# A table of crystals of space group P3m1 with their volume per atom and formation energy

For 12 crystals of space group P3m1, the volume per atom and formation energy given below were calculated with MS2 using GPAW.

| crystal | volume per atom (Å³) | formation energy (eV/atom) |
|---|---|---|
| Si5Sn | 22.2 | 0.1217 |
| Al3As2P | 22.1 | −0.6474 |
| Ga3As2P | 22.2 | −0.3567 |
| Si5Pb | 22.7 | 0.2754 |
| ScCuNF | 14.8 | −1.3352 |
| AlGeP | 21.4 | −0.4522 |
| GaAlSb2 | 28.9 | −0.1777 |
| In3As2P | 27.3 | −0.2343 |
| MgZnSe2 | 24.4 | −0.9927 |
| BaGaGeH | 21.1 | −0.5450 |
| Al3AsP2 | 21.3 | −0.7055 |
| AlCuNF | 11.8 | −1.2100 |

Comparing any two crystals, the one with the larger volume per atom usually has the higher formation energy too. For MgZnSe2 and AlGeP, the volume per atom is 24.4 Å³ and 21.4 Å³, and the formation energy is −0.9927 eV/atom and −0.4522 eV/atom. Here the crystal with the larger volume per atom has the lower formation energy, against the tendency. GaAlSb2 and Si5Pb form a further exception: GaAlSb2 has the larger volume per atom (28.9 Å³ against 22.7 Å³), yet its formation energy of −0.1777 eV/atom is lower than the 0.2754 eV/atom of Si5Pb.